The change in volume per atom, distance to the site's neighbours and maximum gap near the Fermi level of antimony-doped crystals

Using r2SCAN in the unnamed code, we obtain the change in volume per atom, distance to the site's neighbours and maximum gap near the Fermi level of 7 antimony-doped crystals. The table below lists the results.

| crystal | crystal structure | defect | change in volume (%) | mean distance to neighbours (Å) | max. gap near the Fermi level (eV) |
|---|---|---|---|---|---|
| BeCd3S4 | P-43m | Sb-doped, cell of 32 atoms | 2.38 | 2.429 | 1.12 |
| Si5Ge7 | C2 | Sb-doped, cell of 36 atoms | 1.17 | 2.620 | 0.77 |
| MgS | rock salt | Sb-doped, cell of 54 atoms | 1.97 | 2.771 | 2.06 |
| Cd5HgSe5S | R3 | Sb-doped, cell of 48 atoms | 0.91 | 2.800 | 0.33 |
| PbS | rock salt | Sb-doped, cell of 32 atoms | 0.29 | 2.920 | 0.69 |
| Ba2YInTe5 | Cmc2_1 | Sb-doped, cell of 36 atoms | 0.08 | 3.091 | 0.46 |
| Ca3GeO | Imma | Sb-doped, cell of 30 atoms | 0.71 | 3.391 | 0.37 |

On the whole, the distance to the site's neighbours falls as the change in volume per atom rises, with some exceptions. Sb-doped MgS and Sb-doped Si5Ge7 go against this tendency: Sb-doped MgS has the larger change in volume per atom (1.97 % against 1.17 %), yet its distance to the site's neighbours is larger (2.771 Å against 2.620 Å).